Calculated distance to the site's neighbours, change in volume per atom and substitution energy of point defects in crystals that contain aluminium

The table below lists the distance to the site's neighbours, change in volume per atom and substitution energy of 10 point defects in crystals that contain aluminium, all calculated with PBE in VASP.

| crystal | crystal structure | defect | mean distance to neighbours (Å) | change in volume (%) | substitution energy (eV) |
|---|---|---|---|---|---|
| ZnAlInS4 | R3m | Ga-doped, cell of 28 atoms | 2.55 | -1.59 | 0.32 |
| AlCu | R-3m | Zn-doped, cell of 32 atoms | 2.70 | -0.42 | 0.19 |
| Al2Ir | P4/mmm | Zn-doped, cell of 24 atoms | 2.81 | 0.09 | 0.32 |
| AlPt3 | I4/mcm | Ge-doped, cell of 32 atoms | 2.80 | 0.42 | 1.48 |
| AlBN2 | P-4m2 | Zn-doped, cell of 32 atoms | 1.95 | 0.43 | 3.79 |
| NaAlSi | Cmme | As-doped, −1% biaxial strain in the (110) plane, cell of 24 atoms | 2.64 | 0.95 | -0.87 |
| Al2AsP | R3m | Sn-doped, +1.2% biaxial strain in the (0001) plane, cell of 28 atoms | 2.62 | 1.63 | 2.65 |
| Al3SbAs2 | P3m1 | Sn-doped, cell of 24 atoms | 2.64 | 2.14 | 1.88 |
| Cr2Al | I4/mmm | Pb-doped, cell of 27 atoms | 2.82 | 2.58 | 2.64 |
| AlGaO3 | Cm | Cl-doped, cell of 30 atoms | 2.29 | 5.59 | 5.50 |

Cl-doped AlGaO3 has the largest change in volume per atom in the table, at 5.59 %, and Ga-doped ZnAlInS4 the smallest, at -1.59 %. Look down the table and a trend appears: crystals whose substitution energy is higher usually have a change in volume per atom that is larger. Not every crystal fits. Zn-doped AlBN2 has a substitution energy of 3.79 eV and Sn-doped Al3SbAs2 one of 1.88 eV, so the substitution energy of Zn-doped AlBN2 is higher. Yet the change in volume per atom of Zn-doped AlBN2 is smaller: 0.43 % against 2.14 %.

All defects are taken as neutral. Their energies assume that atoms are exchanged with the pure elements.